**Crystals of space group P-43m: densities**

We calculated the densities of 9 crystals of space group P-43m with PBE, using VASP, and collected the results in the table below. We list the mean atomic mass for reference. It is taken from the formula rather than computed.

| crystal | density (g/cm³) | mean atomic mass (u) |
|---|---|---|
| Be4Se | 2.98 | 23.0 |
| Si5N3 | 3.12 | 22.8 |
| NaSc4HfNb3 | 4.39 | 73.3 |
| GaB3As4 | 5.15 | 50.2 |
| Nb3N4 | 5.32 | 47.8 |
| GaSb4 | 6.00 | 111.4 |
| HgSe4 | 6.43 | 103.3 |
| Te4O | 7.09 | 105.3 |
| ZrTa3N4 | 8.30 | 86.3 |

The density is highest for ZrTa3N4 (8.30 g/cm³) and lowest for Be4Se (2.98 g/cm³). As a rule of thumb for this table, the higher the mean atomic mass, the higher the density, although the trend is not strict. The trend does not hold for GaSb4 and ZrTa3N4. The mean atomic mass is 111.4 u for GaSb4 and 86.3 u for ZrTa3N4, while the density is 6.00 g/cm³ for GaSb4, which is lower than the 8.30 g/cm³ of ZrTa3N4. A volume per atom of 30.8 Å³, against 17.2 Å³ for ZrTa3N4, is what makes GaSb4 the less dense crystal, despite its heavier atoms.